# Crystals that contain indium: computed density of states near the Fermi level and density

The table lists the density of states near the Fermi level and density of 7 crystals that contain indium, which we calculate with r2SCAN+rVV10 in VASP. Unlike the other columns, the mean atomic mass results from the formula alone.

```
crystal           DOS within 0.2 eV of the Fermi level (states/eV per atom)  density (g/cm³)  mean atomic mass (u)
In4Ni3Ag (Im-3m)                                                       0.36              9.6                    93
InBSbAs (R3m)                                                          0.34              6.2                    81
LaInN2 (P4/mmm)                                                        0.26              7.4                    70
InBAsP (R3m)                                                           0.24              5.3                    58
InBPN (Pmm2)                                                           0.22              4.0                    43
InB2Sb3 (Fmm2)                                                         0.15              5.4                    84
InB2As3 (Fmm2)                                                         0.07              4.7                    60
```

The table shows a tendency for the density to increase with the density of states near the Fermi level. A case that does not fit is the comparison of InBSbAs (density of states near the Fermi level 0.34 states/eV per atom, density 6.2 g/cm³) with LaInN2 (density of states near the Fermi level 0.26 states/eV per atom, density 7.4 g/cm³), where the higher density of states near the Fermi level is accompanied by a lower density. Among the crystals, In4Ni3Ag reaches the highest density of states near the Fermi level with 0.36 states/eV per atom, while InB2As3 shows the lowest density of states near the Fermi level with 0.07 states/eV per atom.